**Band gaps for a set of crystals that contain sodium**

Table contents: band gaps of 11 crystals that contain sodium, from GLLB-SC calculations performed with GPAW 26.7.0. Input structures were relaxed with LDA in a separate step. The mean atomic masses listed are formula-based values, not calculation results.

```
crystal	structure	mean atomic mass (u)	band gap (eV)
Na4Br2O	I4/mmm	38.3	5.9
NaYF4	R-3m	31.3	12.6
NaBiS2	I4_1/amd	74.0	1.6
NaNbO3	R3c	32.8	5.1
NaNbO3	P4/mbm	32.8	3.9
Na3ClO	Pm-3m	24.1	6.2
NaLiTaVO6	R3	35.8	3.7
NaNbO3	Pna2_1	32.8	4.7
RbNaPb2Cl6	P4/mmm	73.6	2.9
NaAg2PS4	I-42m	49.7	3.3
NaNbO3	Pnma	32.8	4.5
```

The band gap ranges from 1.6 eV for NaBiS2 to 12.6 eV for NaYF4. Crystals with a higher mean atomic mass tend to have a smaller band gap. Compared with NaNbO3 (P4/mbm), Na4Br2O has a higher mean atomic mass (38.3 u against 32.8 u), while its band gap is larger (5.9 eV against 3.9 eV).

Whether each of these crystals can be made is not addressed by calculations of this kind, and some exist only in computation.